Computed Young's modulus and density across crystals of space group Pm-3m

In the following table, 10 crystals of space group Pm-3m are compared by their Young's modulus and density, each value calculated with PBEsol in VASP 6.6.1.

| crystal | Young's modulus (GPa) | density (g/cm³) |
|---|---|---|
| K3NaBr4 | 22 | 2.870 |
| Lu3PbC | 167 | 11.764 |
| K4HBr3 | 21 | 2.462 |
| Sc4BiSb3 | 91 | 6.276 |
| BaPb3F8 | 66 | 7.173 |
| LiAg3Cl4 | 29 | 4.976 |
| ZrTa3C4 | 547 | 12.491 |
| Cs4ClF3 | 23 | 4.144 |
| Sc3TlN | 210 | 6.793 |
| Lu3GaN4 | 334 | 10.921 |

Among these crystals, the highest density belongs to ZrTa3C4 (12.491 g/cm³) and the lowest density to K4HBr3 (2.462 g/cm³). On the whole, a higher density goes with a higher Young's modulus in this table. Compared with Sc3TlN, Lu3PbC has the higher density (11.764 g/cm³ against 6.793 g/cm³). Even so, its Young's modulus is lower: 167 GPa against 210 GPa.